### Computed distance to the site's neighbours and change in volume per atom for point defects in crystals that contain sulfur

For 15 point defects in crystals that contain sulfur we calculated the distance to the site's neighbours and change in volume per atom with PBE, using GPAW. The results are collected in the table below.

\begin{tabular}{lrrrr}
\hline
crystal & crystal structure & defect & mean distance to neighbours (Å) & change in volume (\%) \\
\hline
SnPbSeS & Pmm2 & 25\% Ga & 2.9418 & -4.19 \\
SrS & rock salt & Sc-doped, cell of 32 atoms & 2.7835 & -2.79 \\
Zn2Cd2TeS3 & P3m1 & Sb-doped, cell of 32 atoms & 2.7012 & -0.70 \\
GaInS3 & R32 & Si-doped, cell of 30 atoms & 2.4037 & 0.27 \\
ZnHgTeS & R3m & Bi-doped, cell of 28 atoms & 2.7267 & 0.72 \\
InS & Pnnm & 12.5\% As & 2.6731 & 0.75 \\
KFeS2 & C2/c & Sb-doped, cell of 32 atoms & 2.5261 & 1.10 \\
ReTeS & F-43m & Ta-doped, cell of 24 atoms & 2.3903 & 1.11 \\
Cd2Pb2Se3S & Pm & 25\% Ga & 2.8778 & 1.31 \\
Mg3B2S6 & Pnnm & 8.33\% Sb & 2.7357 & 1.37 \\
AlInS3 & R-3 & Cl-doped, cell of 30 atoms & 2.7683 & 2.13 \\
In2CuPS2 & I-4m2 & 25\% As & 2.5200 & 2.22 \\
Li2S & antifluorite & Cd-doped, cell of 48 atoms & 2.7292 & 2.82 \\
ZnCdSeS & P3m1 & 12.5\% Br & 2.7819 & 3.35 \\
NaS & P-62m & 16.7\% Br & 2.8548 & 4.57 \\
\hline
\end{tabular}

Of the crystals considered, SnPbSeS with 25% Ga has the largest distance to the site's neighbours, at 2.9418 Å, whereas Ta-doped ReTeS, at 2.3903 Å, has the smallest. The change in volume per atom gives no useful indication of the distance to the site's neighbours for the crystals listed here. Separating the table into the 3 crystals that contain selenium and the others gives mean distances to the site's neighbours of 2.8672 Å and 2.6511 Å respectively.